The table lists the calculated mean nearest-neighbour distance and surface energy of 9 films with (100) faces that contain boron. All values were obtained with PET-MAD-S 1.6 in UPET.

| crystal | crystal structure | film | mean nearest-neighbour distance (Å) | surface energy (J/m²) |
|---|---|---|---|---|
| AlB2PN2(100) | Imm2 | 7.7 Å | 1.543 | 1.7 |
| ZrBN2Cl(100) | I-4m2 | 3.9 Å | 1.644 | 0.3 |
| OsB2(100) | Pmmn | 5.7 Å | 1.861 | 2.7 |
| Ir2B3(100) | C2/m | 10.5 Å | 1.969 | 1.4 |
| AlBP2(100) | C2/m | 5.9 Å | 1.994 | 0.7 |
| GaCu2BS4(100) | I-4 | 12.7 Å | 2.041 | 1.1 |
| ScNbB2(100) | Pmn2_1 | 9.5 Å | 2.074 | 2.9 |
| InBAsP(100) | Pmn2_1 | 5.5 Å | 2.109 | 0.8 |
| In2BSb3(100) | Imm2 | 6.3 Å | 2.458 | 0.5 |

A systematic dependence of the surface energy on the mean nearest-neighbour distance cannot be identified from these data. The mean nearest-neighbour distance ranges from 1.543 Å for AlB2PN2(100) to 2.458 Å for In2BSb3(100).